Calculated values of electron affinity, ionisation energy and surface energy, films with (110) faces that contain phosphorus

The following 13 films with (110) faces that contain phosphorus were calculated with PBEsol in Quantum ESPRESSO. The table gives their electron affinity, ionisation energy and surface energy.

```
crystal        crystal structure    film  electron affinity (eV)  ionisation energy (eV)  surface energy (J/m²)
BP(110)              zinc blende  11.2 Å                     5.4                    5.54                   2.22
BPC2(110)                 P222_1  14.3 Å                     4.7                    5.09                   2.10
NaPN2(110)                 I-42d   8.8 Å                     2.3                    5.25                   1.54
GaP(110)             zinc blende  11.6 Å                     4.3                    5.32                   0.89
ScPO4(110)              I4_1/amd   4.7 Å                     3.6                    7.85                   0.87
GaAlP2(110)               Pmc2_1  10.0 Å                     4.0                    5.48                   0.82
GaInP2(110)                I-42d   8.0 Å                     4.1                    5.30                   0.76
InP(110)             zinc blende   6.2 Å                     4.7                    5.20                   0.74
Ga2InP3(110)              Cmc2_1   7.7 Å                     3.8                    5.54                   0.69
Ga3AsP2(110)              Cmc2_1   3.8 Å                     3.7                    5.70                   0.61
YPbPS(110)                P4/mmm   5.7 Å                     3.0                    3.16                   0.51
Na2PS3(110)                 C2/m  16.7 Å                     2.2                    4.97                   0.18
Li4PC2N3(110)               Amm2   6.0 Å                     1.7                    4.75                   0.16
```

In general, a higher surface energy goes with a larger electron affinity in this table. Compare NaPN2(110) and InP(110): the surface energy is 1.54 J/m² for NaPN2(110) and 0.74 J/m² for InP(110), so NaPN2(110) has the higher surface energy. Its electron affinity is nevertheless smaller, at 2.3 eV against 4.7 eV. At 2.22 J/m², the surface energy of BP(110) is the highest in the set. The surface energy of Li4PC2N3(110), 0.16 J/m², is the lowest.